# Maximum zone-centre phonon frequency without LO shift, shear modulus, bulk modulus and mean nearest-neighbour distance of crystals of space group Imm2 that contain carbon

Calculated quantities: maximum zone-centre phonon frequency without LO shift, shear modulus, bulk modulus and mean nearest-neighbour distance. Set: 13 crystals of space group Imm2 that contain carbon. Method: MACE-MPA-0. Program: MACE.

| crystal | max. phonon at Γ, no LO shift (cm⁻¹) | shear modulus (GPa) | bulk modulus (GPa) | mean nearest-neighbour distance (Å) |
|---|---|---|---|---|
| GeSn8C | 363.7 | 16 | 52.81 | 2.630 |
| TaNbCS | 386.3 | 91 | 189.57 | 2.325 |
| GeSn3C2 | 468.1 | 35 | 91.99 | 2.288 |
| Ti2Mo2CN3 | 522.7 | 124 | 304.76 | 2.145 |
| ZrHf4C2N3 | 545.3 | 174 | 273.25 | 2.258 |
| V4GeSnC4 | 546.3 | 21 | 126.85 | 2.020 |
| Zr2VCN2 | 549.8 | 125 | 224.00 | 2.201 |
| Si7Ge3C4 | 594.6 | 49 | 121.69 | 2.020 |
| WMo3C4 | 621.5 | 173 | 394.07 | 2.189 |
| HfTaWC3 | 627.5 | 199 | 352.40 | 2.226 |
| Si2GeSnC2 | 680.0 | 49 | 85.72 | 2.074 |
| TaSi4C5 | 708.7 | 102 | 183.63 | 1.925 |
| Si4GeSnC4 | 732.0 | 81 | 149.29 | 1.989 |

Mean nearest-neighbour distance and maximum zone-centre phonon frequency without LO shift tend to move in opposite directions in this table. Compare HfTaWC3 (mean nearest-neighbour distance 2.226 Å, maximum zone-centre phonon frequency without LO shift 627.5 cm⁻¹) with V4GeSnC4 (mean nearest-neighbour distance 2.020 Å, maximum zone-centre phonon frequency without LO shift 546.3 cm⁻¹). Here the crystal with the larger mean nearest-neighbour distance has the higher maximum zone-centre phonon frequency without LO shift. The largest value of mean nearest-neighbour distance is found for GeSn8C, the smallest for TaSi4C5. The two values are 2.630 Å and 1.925 Å.